### Crystals of space group P4/mbm: formation energy and volume per atom

Using VASP with PBE+U, we computed the formation energy and volume per atom of 10 crystals of space group P4/mbm. The table gives the values. The column for mean atomic mass came from the formula alone, not from the calculations.

| crystal | mean atomic mass (u) | formation energy (eV/atom) | volume per atom (Å³) |
|---|---|---|---|
| Gd2MgPd2 | 110 | -0.72 | 23.2 |
| Eu2TlNi2 | 125 | -0.13 | 23.2 |
| Gd3Rh5B2 | 101 | -0.69 | 16.2 |
| CsRb2MnF7 | 45 | -2.92 | 19.1 |
| Gd2Co2Pb | 128 | -0.20 | 21.4 |
| Cs3FeF5 | 61 | -2.79 | 24.4 |
| EuIn2Ni9 | 76 | -0.12 | 14.0 |
| RbK2VF7 | 32 | -3.13 | 17.4 |
| CsRb2VF7 | 44 | -3.13 | 19.5 |
| Rb3MnF5 | 45 | -2.84 | 21.2 |

- The mean formation energy was -2.96 eV/atom among the 5 crystals that contain fluorine and -0.37 eV/atom among the rest.
- As a tendency, a higher formation energy went with a higher mean atomic mass in this table.
- Comparing EuIn2Ni9 with Gd2MgPd2 gave an exception. EuIn2Ni9 had a higher formation energy, -0.12 eV/atom against -0.72 eV/atom, and still a mean atomic mass that was lower, 76 u against 110 u.